Computed effective electron mass, linear thermal expansion coefficient at 300 K and Grüneisen parameter for a set of crystals of space group P-4m2

The effective electron mass, linear thermal expansion coefficient at 300 K and Grüneisen parameter in this table belong to 13 crystals of space group P-4m2 and result from calculations with PBEsol in Quantum ESPRESSO.

| crystal | electron mass (mₑ) | linear thermal expansion at 300 K (×10⁻⁶/K) | Grüneisen parameter at 300 K |
|---|---|---|---|
| InAlSb2 | 0.04 | 5 | 0.5 |
| ZnHgS2 | 0.07 | 5 | 0.6 |
| ZnCdSe2 | 0.07 | 6 | 0.6 |
| Al2SbAs | 0.13 | 4 | 0.5 |
| MgZnSe2 | 0.14 | 6 | 0.6 |
| InBN2 | 0.16 | 5 | 1.3 |
| GaAlN2 | 0.25 | 3 | 0.8 |
| GeSiC2 | 0.30 | 3 | 0.8 |
| B2SbP | 0.30 | 4 | 0.8 |
| Be2SeS | 0.33 | 6 | 0.8 |
| ZnBeS2 | 0.40 | 6 | 0.8 |
| AlBN2 | 0.42 | 3 | 1.0 |
| ScAlN2 | 0.62 | 3 | 0.7 |

The effective electron mass is largest for ScAlN2, at 0.62 mₑ, and smallest for InAlSb2, at 0.04 mₑ. In general, a larger Grüneisen parameter goes with a larger effective electron mass in this table. Compare InBN2 and ScAlN2: the Grüneisen parameter is 1.3 for InBN2 and 0.7 for ScAlN2, while the effective electron mass is 0.16 mₑ and 0.62 mₑ. So InBN2 has the larger Grüneisen parameter but a smaller effective electron mass. Split the table into the 4 crystals that contain nitrogen and the rest. The mean effective electron mass is 0.36 mₑ in the first group and 0.20 mₑ in the second.